### Crystals with the rock-salt structure and their calculated lattice parameter a, maximum zone-centre phonon frequency without LO shift, density and density of states near the Fermi level

The table below lists the lattice parameter a, maximum zone-centre phonon frequency without LO shift, density and density of states near the Fermi level of 6 crystals with the rock-salt structure, calculated with rVV10 in the unnamed code.

```
crystal  a (Å)  max. phonon at Γ, no LO shift (cm⁻¹)  density (g/cm³)  DOS within 0.2 eV of the Fermi level (states/eV per atom)
ZrN       4.63                                   466             7.05                                                      0.349
NbN       4.46                                   362             8.00                                                      0.484
ThN       5.22                                   346            11.51                                                      0.505
ThS       5.77                                   268             9.12                                                      0.665
ThC       5.39                                   167            10.34                                                      0.465
ZnS       5.15                                    33             4.75                                                      0.289
```

The density of states near the Fermi level ranges from 0.289 states/eV per atom for ZnS to 0.665 states/eV per atom for ThS. A tendency can be observed for the density to be higher in crystals whose density of states near the Fermi level is higher, though not without exceptions. NbN departs from this tendency: its density of states near the Fermi level is higher than that of ThC (0.484 states/eV per atom against 0.465 states/eV per atom), yet its density is lower (8.00 g/cm³ against 10.34 g/cm³). The 3 crystals that contain thorium have a mean density of states near the Fermi level of 0.545 states/eV per atom, against 0.374 states/eV per atom for the remaining crystals.